### The density of states near the Fermi level and work function of films with (100) faces from calculation

We calculated the density of states near the Fermi level and work function of 11 films with (100) faces with PBE, using SIESTA, and collected the results in the table below. All calculations used structures previously relaxed with PBEsol.

| crystal | crystal structure | film | DOS within 0.2 eV of the Fermi level (states/eV per atom) | work function (eV) |
|---|---|---|---|---|
| TiSi(100) | Pnma | 12.9 Å | 0.50 | 2.619 |
| TaSiAs(100) | P4/nmm | 8.7 Å | 0.46 | 4.377 |
| Al3Co2(100) | C2/m | 3.7 Å | 0.61 | 3.737 |
| PdPtSn8(100) | C222 | 6.4 Å | 0.32 | 3.970 |
| NiPdSi2(100) | Pmn2_1 | 10.2 Å | 0.36 | 4.553 |
| CoNi2Si6(100) | I4/mmm | 3.8 Å | 0.40 | 4.441 |
| Ni2SiGe(100) | Pmn2_1 | 5.0 Å | 0.50 | 4.292 |
| Ta3Ga2(100) | – | 10 Å, Ga at the surface | 0.66 | 4.070 |
| MoSiGe(100) | Pnma | 9.3 Å | 0.52 | 4.747 |
| HfTiSi2Ge2(100) | C2 | 8.7 Å | 0.47 | 3.899 |
| HfNi4W(100) | C2/m | 11.7 Å | 0.68 | 4.235 |

The values gave no indication of a clear link between the work function and the density of states near the Fermi level.